## A table of crystals of four elements with their band gap and effective electron mass

In this exercise we look at 12 crystals of four elements. For each one, the band gap and effective electron mass were calculated with PBEsol, using VASP.

<table>
<tr><th>crystal</th><th>band gap (eV)</th><th>electron mass (mₑ)</th></tr>
<tr><td>Ba3CaTa2O9 (P6_3/mmc)</td><td>3.652</td><td>0.89</td></tr>
<tr><td>Al2Ga5As6P (R3m)</td><td>0.792</td><td>0.05</td></tr>
<tr><td>CsLiNiF6 (F-43m)</td><td>1.591</td><td>3.28</td></tr>
<tr><td>Al2Ga2Sb3As (Cm)</td><td>0.322</td><td>0.05</td></tr>
<tr><td>La2MgSnO6 (P4/mmm)</td><td>2.991</td><td>0.73</td></tr>
<tr><td>SrZrGa2O6 (R32)</td><td>3.183</td><td>0.73</td></tr>
<tr><td>ZnIn2TeSe3 (Cm)</td><td>0.592</td><td>0.09</td></tr>
<tr><td>Be3CdTe2Se2 (Pm)</td><td>1.592</td><td>0.18</td></tr>
<tr><td>La4GaAgO8 (C2/m)</td><td>1.461</td><td>0.52</td></tr>
<tr><td>Cs2Ge2Br3Cl3 (Cm)</td><td>0.745</td><td>0.14</td></tr>
<tr><td>MgAg2SiSe4 (I-4)</td><td>1.038</td><td>0.13</td></tr>
<tr><td>ZnCdSnTe3 (P3m1)</td><td>0.486</td><td>0.42</td></tr>
</table>

Now compare effective electron mass with band gap. On the whole, the crystals with a larger effective electron mass are also the ones whose band gap is larger. An exception appears with ZnCdSnTe3 and Al2Ga5As6P. Although ZnCdSnTe3 has the larger effective electron mass (0.42 mₑ against 0.05 mₑ), its band gap of 0.486 eV is smaller than the 0.792 eV of Al2Ga5As6P.